Computed density and volume per atom of selected crystals of space group R-3m

For 15 crystals of space group R-3m, the density and volume per atom were calculated in MACE with MACE-MPA-0+D3(BJ). The results are tabulated here. The mean atomic mass is not a calculated result. It follows from the formula.

```
crystal   density (g/cm³)  mean atomic mass (u)  volume per atom (Å³)
MgCl2               2.408                  31.7                 21.88
MgS2                2.471                  29.5                 19.81
MgSiN2              3.991                  20.1                  8.36
InS                 4.500                  73.4                 27.10
SnS2                4.564                  60.9                 22.17
Sb2S3               4.785                  67.9                 23.57
La2Se3              5.254                 102.9                 32.54
Al4InN5             5.355                  29.3                  9.08
MgZn3O4             6.022                  35.6                  9.80
Sb2Se3              6.110                  96.1                 26.11
Ta2W2O11            6.128                  60.4                 16.36
Sb2Te2Se            6.433                 115.5                 29.82
HfNCl               7.464                  76.0                 16.90
Bi2Se3              7.689                 131.0                 28.29
ZrHfO4              8.405                  55.6                 10.99
```

La2Se3 has the largest volume per atom in the table (32.54 Å³), and MgSiN2 has the smallest volume per atom (8.36 Å³). A larger volume per atom mostly goes with a higher mean atomic mass in this table. Compare MgCl2 and Ta2W2O11: volume per atom 21.88 Å³ against 16.36 Å³, mean atomic mass 31.7 u against 60.4 u. Despite the larger volume per atom, MgCl2 has the lower mean atomic mass. MgS2 and ZrHfO4 also go against the tendency. The volume per atom of MgS2 is larger (19.81 Å³ vs. 10.99 Å³), but its mean atomic mass (29.5 u) is lower than that of ZrHfO4 (55.6 u). The mean volume per atom is 29.19 Å³ among the 4 crystals that contain selenium and 16.91 Å³ among the others.